### Table of maximum atomic spin moment and maximum gap near the Fermi level for point defects in crystals that contain nitrogen

This table holds calculated values of the maximum atomic spin moment and maximum gap near the Fermi level for 18 point defects in crystals that contain nitrogen. All calculations used PBE and were run in GPAW. The geometries used here come from an earlier relaxation with PBEsol.

| crystal | crystal structure | defect | max. spin moment of an atom (μB) | max. gap near the Fermi level (eV) |
|---|---|---|---|---|
| GaInN2 | Pmc2_1 | In vacancy, cell of 31 atoms | 0.229 | 0.27 |
| GaN | wurtzite | N interstitial, cell of 37 atoms | 0.210 | 0.47 |
| Al2GaInN4 | Pm | In vacancy, cell of 31 atoms | 0.234 | 1.29 |
| ScAlGa2N4 | P-42m | Pb-doped, cell of 32 atoms | 0.120 | 1.44 |
| SiGeSnN4 | Cc | Nb-doped, cell of 28 atoms | 0.440 | 1.57 |
| AlGa5N6 | Cm | Ga vacancy (site 4 of 5), cell of 35 atoms | 0.238 | 1.69 |
| AlGa2N3 | I-4m2 | Al vacancy, cell of 29 atoms | 0.222 | 1.89 |
| Mg2SiSnN4 | I-4 | Mg-on-Si antisite, cell of 40 atoms | 0.113 | 2.00 |
| YAl2N3 | Cmc2_1 | 25% Zn | 0.094 | 2.08 |
| Si3N4 | I-43d | N interstitial, cell of 29 atoms | 0.182 | 2.11 |
| GaAlN2 | Cm | Ga vacancy (site 1 of 3), cell of 35 atoms | 0.227 | 2.27 |
| Si3Ge3N8 | C2 | Ge vacancy (site 2 of 2), cell of 27 atoms | 0.248 | 2.32 |
| Al3GaB2N6 | Cm | Sn-doped, cell of 36 atoms | 0.126 | 2.36 |
| ScAl2GaN4 | P3m1 | Zn-doped, cell of 32 atoms | 0.128 | 2.73 |
| SiGeN2O | Cm | Ge vacancy, cell of 29 atoms | 0.392 | 2.75 |
| GaAl3N4 | Pm-3m | Ti-doped, cell of 32 atoms | 0.681 | 2.75 |
| BN | – | Se-doped, sheet, cell of 32 atoms | 0.050 | 2.76 |
| Si2GeN4 | P2_1/m | Si vacancy (site 2 of 2), cell of 27 atoms | 0.349 | 2.86 |

We see no clear connection between the maximum atomic spin moment and the maximum gap near the Fermi level among these crystals. Averaged over the 4 crystals that contain germanium, the maximum atomic spin moment is 0.357 μB. For the rest it is 0.204 μB.